Calculations with PBEsol in Quantum ESPRESSO give the Grüneisen parameter and Poisson's ratio of 9 crystals of two elements, collected in the table.

```
crystal,structure,Grüneisen parameter at 300 K,Poisson's ratio
AlN,rock salt,1.69,0.159
RuTe2,Pa-3,1.55,0.237
YSb,rock salt,1.51,0.258
HfO2,P2_1/c,1.13,0.280
SrSi2,P4_332,1.30,0.281
TaW7,Im-3m,1.66,0.289
Sr2N,R-3m,0.68,0.322
KW3,Fm-3m,2.31,0.350
ZrMo2,cubic Laves,1.36,0.365
```

No consistent trend connects the Poisson's ratio with the Grüneisen parameter here. The highest Poisson's ratio belongs to ZrMo2 (0.365), the lowest to AlN (0.159).